# Table of maximum atomic spin moment and density of states near the Fermi level for crystals that contain iron

For 6 crystals that contain iron, this entry gives maximum atomic spin moment and density of states near the Fermi level as obtained from optB88-vdW calculations in SIESTA 5.4.2. The crystal structures had been relaxed with PBE before these calculations. Mean atomic masses in the table come directly from the formulas, not from the calculations.

| crystal | max. spin moment of an atom (μB) | DOS within 0.2 eV of the Fermi level (states/eV per atom) | mean atomic mass (u) |
|---|---|---|---|
| Sc2Al3Fe (R-3m) | 1.79 | 0.91 | 37.78 |
| FePd4 (R-3m) | 3.02 | 1.18 | 96.30 |
| Fe2Ni5Ir (I4/mmm) | 2.91 | 0.87 | 74.67 |
| FeRu (Cmmm) | 2.64 | 1.32 | 78.46 |
| Y2Al3Fe (R-3m) | 2.22 | 0.86 | 52.43 |
| La2Al3Fe (R-3m) | 2.48 | 0.87 | 69.10 |

Between Sc2Al3Fe, at 1.79 μB, and FePd4, at 3.02 μB, lie all other maximum atomic spin moments of the table. A larger maximum atomic spin moment goes, on the whole, with a higher mean atomic mass. Against the trend, Fe2Ni5Ir combines a larger maximum atomic spin moment than FeRu (2.91 μB versus 2.64 μB) with a lower mean atomic mass (74.67 u versus 78.46 u). With each step down the group, the maximum atomic spin moment increases: Sc2Al3Fe 1.79 μB, Y2Al3Fe 2.22 μB, La2Al3Fe 2.48 μB. The 3 crystals that contain aluminium have a mean maximum atomic spin moment of 2.16 μB. The others average 2.86 μB.